Using r2SCAN+D3(BJ) as implemented in GPAW, the band gaps were calculated for 7 crystals that contain nitrogen. The results are shown below. The structures were not relaxed with the same method: that step was done earlier with r2SCAN. Unlike the other columns, the mean atomic mass comes straight from the formula and not from the calculations.

```
crystal           band gap (eV)  mean atomic mass (u)
MgGeN2 (I-42d)             3.25                  31.2
Ga5InN6 (P3m1)             1.07                  45.6
Mg3Zn3Al4N8 (C2)           2.44                  27.2
Si3Ge2SnN8 (Pm)            3.12                  32.9
Zn3Al2N4 (C2/c)            1.57                  34.0
Ga2AsN (P-4m2)             0.00                  57.1
Mg3Al2N4 (C2/c)            3.54                  20.3
```

- In this set, no crystal has a band gap above that of Mg3Al2N4 (3.54 eV), and none has one below that of Ga2AsN (0.00 eV).
- On the whole, the mean atomic mass decreases as the band gap increases.
- Check MgGeN2 and Mg3Zn3Al4N8 for yourself. MgGeN2 has the larger band gap (3.25 eV, against 2.44 eV for Mg3Zn3Al4N8), yet its mean atomic mass (31.2 u) is higher than that of Mg3Zn3Al4N8 (27.2 u).
- The 3 crystals that contain magnesium have a mean band gap of 3.08 eV. The others have a mean of 1.44 eV.